### Crystals with the hcp structure, calculated lattice parameter c, elastic constant C12 and shear modulus

Calculations with PBE in CP2K 2026.2 were carried out for 8 crystals with the hcp structure. The table lists the resulting lattice parameter c, elastic constant C12 and shear modulus.

| crystal | c (Å) | C12 (GPa) | shear modulus (GPa) |
|---|---|---|---|
| Fe | 3.900 | 178 | 186.6 |
| Os | 4.342 | 233 | 271.6 |
| Ir | 4.443 | 209 | 152.6 |
| Re | 4.472 | 277 | 178.2 |
| Au | 4.887 | 138 | 25.8 |
| Hf | 5.075 | 71 | 57.7 |
| Sc | 5.167 | 40 | 30.2 |
| Y | 5.707 | 26 | 25.7 |

The largest lattice parameter c in the table belonged to Y, at 5.707 Å, and the smallest to Fe, at 3.900 Å. In most cases, the crystals with the higher shear modulus showed the smaller lattice parameter c. Os and Fe went against this trend. Os had the higher shear modulus of the two (271.6 GPa against 186.6 GPa), yet its lattice parameter c was larger: 4.342 Å against 3.900 Å.